# Band gaps of crystals that contain scandium

For 17 crystals that contain scandium I calculated the band gaps with r2SCAN+rVV10, running the calculations in VASP 6.6.1. The table lists the results. The geometries were relaxed with PBEsol in a separate step before I ran these calculations. Note on the mean atomic mass: it is derived from the formula, not from the calculations.

```
crystal             band gap (eV)  mean atomic mass (u)
ScAl3O6 (R3)                  5.8                    22
ScAlO3 (C2/m)                 4.8                    24
ScAsO4 (I4_1/amd)             4.3                    31
YScO3 (P3m1)                  4.1                    36
ScGa3O6 (R-3)                 4.0                    35
La3ScAl2O9 (Cmmm)             3.6                    44
Ca2ScTaO6 (Pmm2)              3.3                    40
ScAlGaN3 (Imm2)               2.1                    31
Sc2AlGa3P6 (P31m)             1.7                    43
Sc3InN4 (Pmmn)                1.7                    38
Sc3In2N5 (R-3m)               1.1                    43
ScInSe3 (P6_3/mmc)            0.6                    79
Y2Sc2AlN5 (R3m)               0.5                    36
ScGaAs2 (R-3m)                0.0                    66
ScNi5 (P6/mmm)                0.0                    56
ScTe (NiAs type)              0.0                    86
Sc3PbC (Pm-3m)                0.0                    71
```

As a rule, the mean atomic mass is lower where the band gap is larger, though not in every case. This does not hold for La3ScAl2O9 and Y2Sc2AlN5: La3ScAl2O9 has the larger band gap of the two, 3.6 eV against 0.5 eV, and still the higher mean atomic mass, 44 u against 36 u.